Mean nearest-neighbour distance, work function and surface energy in films with (10-10) faces, calculated values

Calculated data: mean nearest-neighbour distance, work function and surface energy of 9 films with (10-10) faces. Method: PBEsol. Program: VASP 6.6.1.

| crystal | crystal structure | film | mean nearest-neighbour distance (Å) | work function (eV) | surface energy (J/m²) |
|---|---|---|---|---|---|
| ZrV2N3(10-10) | P-3m1 | 10.4 Å | 1.983 | 4.3 | 2.1 |
| Al2PN(10-10) | R-3m | 3.6 Å | 2.049 | 4.5 | 1.3 |
| Hf2TiC3(10-10) | P-3m1 | 5.5 Å | 2.070 | 3.8 | 4.1 |
| NbN(10-10) | NiAs type | 10.3 Å | 2.150 | 3.8 | 2.6 |
| WMo2(10-10) | CdI2 type | 11.5 Å | 2.611 | 4.1 | 3.4 |
| IrSn(10-10) | NiAs type | 10.4 Å | 2.642 | 4.5 | 1.4 |
| HfRe2(10-10) | P6_3/mmc | 9.0 Å | 2.660 | 4.1 | 3.1 |
| AuPt(10-10) | R-3m | 6.5 Å | 2.717 | 5.6 | 1.6 |
| Hf(10-10) | hcp | 13.7 Å | 3.052 | 4.0 | 2.1 |

In this table, mean nearest-neighbour distance and work function show no clear relation. Hf(10-10) has the largest mean nearest-neighbour distance in the table, 3.052 Å. ZrV2N3(10-10) has the smallest mean nearest-neighbour distance, 1.983 Å.